Values of effective hole mass, minimum direct gap and density for crystals that contain hafnium

We calculated the effective hole mass, minimum direct gap and density of 7 crystals that contain hafnium with rev-vdW-DF2, using CP2K, and collected the results in this table.

```
crystal    structure  hole mass (mₑ)  minimum direct gap (eV)  density (g/cm³)
HfTiS4          P3m1           0.228                     0.50              4.7
HfTiO4       P-42_1m           2.195                     2.34              7.0
HfGe5N8          I-4           1.066                     1.19              6.3
ZrHf3S8         C2/m           0.648                     0.88              5.6
HfS2        P4_2/nmc           0.389                     0.81              6.7
ZrHfSe4         P2/c           0.289                     0.52              6.4
HfTiPb2O6       I4mm           0.484                     2.54              9.1
```

The density ranges from 4.7 g/cm³ for HfTiS4 up to 9.1 g/cm³ for HfTiPb2O6. Crystals with a higher density tend to have a larger minimum direct gap as well. Compare HfS2 with HfGe5N8. Although the density of HfS2 is higher (6.7 g/cm³ against 6.3 g/cm³), its minimum direct gap is smaller, at 0.81 eV against 1.19 eV. On average, the density is 5.7 g/cm³ for the 3 crystals that contain sulfur and 7.2 g/cm³ for the rest.